Results for films with (11-20) faces: electron affinity and ionisation energy

For 19 films with (11-20) faces, we calculated the electron affinity and ionisation energy with PBE, using GPAW. The results are collected in the table below. The crystal structures had been relaxed with PBEsol before these calculations.

| crystal | crystal structure | film | electron affinity (eV) | ionisation energy (eV) |
|---|---|---|---|---|
| Sr2SO(11-20) | R-3m | 7.8 Å | 1.9 | 4.16 |
| TiSiC2(11-20) | P3m1 | 6.5 Å | 3.4 | 4.23 |
| Ga2InBiSb2(11-20) | P3m1 | 4.5 Å | 3.5 | 4.47 |
| ScAlTeC(11-20) | R3m | 15.2 Å | 4.0 | 4.52 |
| InAlSb2(11-20) | R3m | 6.7 Å | 4.5 | 4.61 |
| AsP(11-20) | R3m | 21.8 Å | 4.8 | 4.82 |
| In2TlP3(11-20) | P3m1 | 8.4 Å | 4.0 | 5.07 |
| HgCdTe2(11-20) | P3m1 | 6.9 Å | 3.7 | 5.21 |
| MgBeO2(11-20) | P3m1 | 10.5 Å | 1.8 | 5.23 |
| Si2GeSn(11-20) | P3m1 | 4.1 Å, H-capped | 2.8 | 5.38 |
| Al2GaInP4(11-20) | P3m1 | 9.8 Å | 3.8 | 5.41 |
| RbKCl2(11-20) | R-3m | 6.8 Å | 1.5 | 5.42 |
| AlInP2(11-20) | P3m1 | 6.0 Å | 4.3 | 5.50 |
| Cd2TeSe(11-20) | P3m1 | 6.7 Å | 3.8 | 5.58 |
| Si(11-20) | P6_3/mmc | 3.8 Å, H-capped | 2.6 | 5.65 |
| MgZnO2(11-20) | P3m1 | 8.2 Å | 3.5 | 5.71 |
| CdHgS2(11-20) | P3m1 | 8.3 Å | 4.5 | 5.90 |
| Zn2Cd2SeS3(11-20) | – | 8 Å, Se at the surface | 3.8 | 6.01 |
| CdS(11-20) | wurtzite | 6.2 Å | 4.0 | 6.11 |

Of all the entries, AsP(11-20) reaches the largest electron affinity (4.8 eV), while RbKCl2(11-20) has the smallest electron affinity (1.5 eV). In this table, the ionisation energy shows no clear dependence on the electron affinity. The 3 crystals that contain oxygen have a mean electron affinity of 2.4 eV, compared with 3.7 eV for the rest.